Listed here are 10 crystals of space group I4/mmm with their shear modulus and elastic constant C13, calculated with PET-OMAD-S in UPET.

| crystal | shear modulus (GPa) | C13 (GPa) |
|---|---|---|
| TiIr3 | 180.6 | 198.56 |
| Ta2CuRu | 57.2 | 194.23 |
| Al3Ru2 | 96.6 | 122.54 |
| YSc2AlN4 | 134.3 | 113.96 |
| VW4Si10 | 163.7 | 95.33 |
| YCo2Si2 | 99.3 | 94.24 |
| In2AuSn2 | 9.9 | 48.81 |
| In2CuSn2 | 5.6 | 46.17 |
| In2AgSn2 | 10.2 | 45.48 |
| Ba3Sc2S6 | 23.9 | 27.77 |

Of all entries, TiIr3 has the highest shear modulus (180.6 GPa). In2CuSn2 has the lowest (5.6 GPa). The elastic constant C13 and the shear modulus tend to rise together. Compare Ta2CuRu and VW4Si10. The elastic constant C13 is 194.23 GPa for Ta2CuRu and 95.33 GPa for VW4Si10. The shear modulus of Ta2CuRu, 57.2 GPa, is nevertheless lower than that of VW4Si10, 163.7 GPa. Down the group, the shear modulus does not change in one direction: In2CuSn2 5.6 GPa, In2AgSn2 10.2 GPa, In2AuSn2 9.9 GPa.